Using PBE as implemented in the unnamed plane-wave code, we computed the distance to the site's neighbours, substitution energy and change in volume per atom of 14 germanium-doped crystals. The table below summarizes these values.

\begin{tabular}{lrrrrr}
\hline
crystal & crystal structure & defect & mean distance to neighbours (Å) & substitution energy (eV) & change in volume (\%) \\
\hline
AlInBiAs & R3m & Ge-doped, cell of 28 atoms & 2.61 & 1.02 & 0.165 \\
CoNi3Si4 & R3 & Ge-doped, cell of 32 atoms & 2.61 & 0.76 & 0.931 \\
Ga3As2P & Cm & Ge-doped, cell of 36 atoms & 2.44 & 1.38 & 0.830 \\
ZnSnP2 & P-4m2 & Ge-doped, cell of 32 atoms & 2.54 & 1.19 & 0.768 \\
NiSi & Pnma & Ge-doped, cell of 32 atoms & 2.49 & 0.49 & 0.789 \\
CrAl10W & P312 & Ge-doped, cell of 36 atoms & 2.81 & 0.78 & 0.232 \\
Al7As5P2 & R3m & Ge-doped, cell of 42 atoms & 2.47 & 1.89 & 0.258 \\
Ga5In2As2P5 & R3m & Ge-doped, cell of 42 atoms & 2.46 & 1.20 & 0.094 \\
Mg6BiSbAs2 & Fmm2 & Ge-doped, cell of 50 atoms & 2.67 & 1.30 & -0.081 \\
AlIn5As6 & Cm & Ge-doped, cell of 24 atoms & 2.62 & 1.27 & 0.238 \\
Sr3LaSi8 & R32 & Ge-doped, cell of 24 atoms & 2.48 & -0.05 & 0.747 \\
InTlP2S7 & C2 & Ge-doped, cell of 33 atoms & 2.25 & 0.93 & 0.069 \\
Ta2AsP & Imm2 & Ge-doped, cell of 36 atoms & 2.61 & 1.67 & 0.619 \\
La2FeCoSi2 & P-4m2 & Ge-doped, cell of 24 atoms & 2.41 & 0.29 & 0.413 \\
\hline
\end{tabular}

Within this table, the substitution energy and the change in volume per atom show no clear relation to each other. The mean substitution energy is 0.37 eV among the 4 crystals that contain silicon and 1.26 eV among the rest. The defects are neutral, and their energies refer to atoms exchanged with the pure elements.